We calculated the minimum direct gap, ionisation energy and electron affinity of 13 single layers that contain sulfur. The method was optB88-vdW, and the program was CP2K 2026.2. The results fill the table below. The atom positions and cell shapes come from an earlier relaxation with PBE+D3(BJ).

```
crystal     minimum direct gap (eV)  ionisation energy (eV)  electron affinity (eV)
WMo2Se4S2                     1.629                    5.59                    3.96
WS2                           1.933                    5.93                    4.00
W2MoS6                        1.858                    5.98                    4.12
WMo2S6                        1.820                    6.06                    4.24
BiSbTe2S                      1.217                    5.32                    4.41
In3Se2S                       1.715                    6.35                    4.74
PtSn2Se2S4                    1.704                    6.49                    5.00
Hf2Se3S                       0.773                    5.94                    5.25
Hf3SeS5                       1.224                    6.36                    5.29
ZrHfSn2S8                     1.607                    6.84                    5.51
ZrHf2S6                       1.296                    6.78                    5.57
ZrHfS4                        1.172                    6.78                    5.62
TiSn2S6                       0.932                    6.71                    6.12
```

The minimum direct gap ranges from 0.773 eV for Hf2Se3S up to 1.933 eV for WS2. There is a clear trend. A larger electron affinity tends to come with a smaller minimum direct gap. A few crystals may break it.

Not every crystal fits. WMo2S6 has a larger electron affinity than WMo2Se4S2, 4.24 eV against 3.96 eV. Yet its minimum direct gap is larger, 1.820 eV against 1.629 eV. 4 crystals in the table contain tungsten. Their mean minimum direct gap is 1.810 eV. For the rest, it is 1.293 eV.